**Zinc vacancies and their calculated defect formation energy and outward shift of the neighbours**

The table below lists the defect formation energy and outward shift of the neighbours of 17 zinc vacancies, which we calculate with MACE-MPA-0 in MACE.

| crystal | crystal structure | defect | defect formation energy (eV) | mean outward shift of neighbours (Å) |
|---|---|---|---|---|
| Zn4CdSe4S | R3m | Zn vacancy (site 2 of 4), cell of 29 atoms | 2.779 | -0.10 |
| ZnS | P6_3mc | Zn vacancy (site 1 of 2), −1.5% biaxial strain in the (0001) plane, cell of 31 atoms | 3.443 | -0.08 |
| Zn4CdSeS4 | Imm2 | Zn vacancy (site 4 of 4), cell of 29 atoms | 3.475 | -0.03 |
| Zn2TeSe | R3m | Zn vacancy (next to 3 Se and 1 Te), cell of 27 atoms | 1.769 | -0.03 |
| Zn2CdHgS4 | P3m1 | Zn vacancy (site 1 of 2), +2.4% biaxial strain in the (0001) plane, cell of 31 atoms | 3.038 | -0.02 |
| ZnPb | CsCl type | Zn vacancy, cell of 31 atoms | 0.072 | -0.01 |
| MgZn3S4 | P3m1 | Zn vacancy (site 1 of 3), cell of 31 atoms | 3.777 | 0.03 |
| MgZnGe2O6 | R3 | Zn vacancy, cell of 39 atoms | 4.509 | 0.08 |
| ZnGa2O4 | spinel | Zn vacancy, cell of 27 atoms | 6.171 | 0.09 |
| Zn3Cd3SeS5 | P3m1 | Zn vacancy (site 1 of 3), cell of 35 atoms | 3.235 | 0.09 |
| Zn2Sn3O8 | P6_3mc | Zn vacancy (4-fold site), cell of 25 atoms | 5.146 | 0.11 |
| Mg2ZnO3 | Immm | Zn vacancy, +1.5% biaxial strain in the (001) plane, cell of 29 atoms | 3.255 | 0.11 |
| MgZn2O3 | Pmm2 | Zn vacancy (site 1 of 3), cell of 23 atoms | 4.907 | 0.18 |
| MgZn4O5 | Cm | Zn vacancy (site 1 of 4), cell of 29 atoms | 4.538 | 0.19 |
| MgZn3O4 | Amm2 | Zn vacancy (site 2 of 2), cell of 31 atoms | 4.468 | 0.19 |
| Mg3Zn4O7 | R3m | Zn vacancy (site 1 of 4), cell of 41 atoms | 4.650 | 0.22 |
| MgZn5O6 | R3 | Zn vacancy (site 1 of 3), cell of 23 atoms | 4.865 | 0.22 |

The defect formation energy and the outward shift of the neighbours largely go together: a higher defect formation energy usually comes with a larger outward shift of the neighbours. Compared with the Zn vacancy in MgZn4O5, the Zn vacancy in ZnGa2O4 has a higher defect formation energy, 6.171 eV against 4.538 eV, but an outward shift of the neighbours that is smaller, 0.09 Å against 0.19 Å.